## Calculated ionisation energy and surface energy of films with (110) faces

The table below lists the ionisation energy and surface energy of 13 films with (110) faces, as calculated with LDA in SIESTA 5.4.2.

\begin{tabular}{lrrrr}
\hline
crystal & crystal structure & film & ionisation energy (eV) & surface energy (J/m²) \\
\hline
CuBr(110) & zinc blende & 6.1 Å & 5.316 & 0.177 \\
GaCuSe2(110) & I-42d & 5.9 Å & 5.511 & 0.553 \\
InSb(110) & zinc blende & 6.9 Å & 4.666 & 0.574 \\
CdS(110) & zinc blende & 18.5 Å & 6.048 & 0.600 \\
InAs(110) & zinc blende & 10.9 Å & 4.998 & 0.663 \\
GaSb(110) & zinc blende & 8.6 Å & 4.608 & 0.665 \\
GaAs(110) & zinc blende & 4.0 Å & 5.354 & 0.673 \\
MgGeAs2(110) & I-42d & 6.3 Å & 5.178 & 0.771 \\
SrSe(110) & rock salt & 19.7 Å & 3.914 & 0.971 \\
ScInN2(110) & P4/mmm & 9.2 Å & 4.022 & 1.229 \\
MgZnO2(110) & P4/mmm & 10.6 Å & 4.620 & 1.234 \\
ScAlN2(110) & P4/mmm & 10.7 Å & 3.724 & 1.388 \\
TaC(110) & zinc blende & 6.7 Å & 4.171 & 2.663 \\
\hline
\end{tabular}

The ionisation energies range from 3.724 eV for ScAlN2(110) to 6.048 eV for CdS(110). An inverse relation between surface energy and ionisation energy is observed: a higher surface energy mostly goes with a lower ionisation energy.

This does not hold for GaAs(110) compared with InSb(110). With a higher surface energy, 0.673 J/m² versus 0.574 J/m², GaAs(110) nonetheless has a higher ionisation energy, 5.354 eV versus 4.666 eV. CdS(110) and CuBr(110) likewise depart from the tendency. The surface energy of CdS(110) is higher (0.600 J/m² versus 0.177 J/m²), but its ionisation energy of 6.048 eV is higher than the 5.316 eV obtained for CuBr(110).